Listed here are 9 point defects in crystals that contain gallium together with their substitution energy and distance to the site's neighbours, each value having been calculated at the PBEsol level in GPAW 26.7.0.

```
crystal      crystal structure                                                                defect  substitution energy (eV)  mean distance to neighbours (Å)
AlGa2As3                  Imm2  Bi-doped, +0.75% biaxial strain in the (001) plane, cell of 30 atoms                       1.1                           2.6568
GaIr                 CsCl type                                            Si-doped, cell of 32 atoms                       0.1                           2.5596
CaGaGe                P6_3/mmc                                            Si-doped, cell of 36 atoms                       0.3                           2.4992
Ga3CuAs2Te2              P-4m2                                            Bi-doped, cell of 32 atoms                       0.9                           2.6657
GaInAu            half-Heusler                                            Al-doped, cell of 24 atoms                      −0.3                           2.5820
GaAs               zinc blende                                            Bi-doped, cell of 32 atoms                       1.0                           2.6525
Nb3Ga                    Pm-3n                                            Cd-doped, cell of 32 atoms                       1.4                           2.9324
LiGaAg2                Heusler                                            Si-doped, cell of 32 atoms                       0.5                           2.6681
Li2AlGa2Ge                  Cm                                            Zn-doped, cell of 24 atoms                       0.3                           2.6150
```

The distance to the site's neighbours is largest for Cd-doped Nb3Ga, with 2.9324 Å, and smallest for Si-doped CaGaGe, with 2.4992 Å. As a rule, those crystals whose distance to the site's neighbours is larger also have a substitution energy that is higher. An exception is Al-doped GaInAu compared with Si-doped CaGaGe. Its distance to the site's neighbours is larger: 2.5820 Å versus 2.4992 Å. Its substitution energy is lower: −0.3 eV versus 0.3 eV.

All defects considered are neutral, with energies given for atoms exchanged with the pure elements.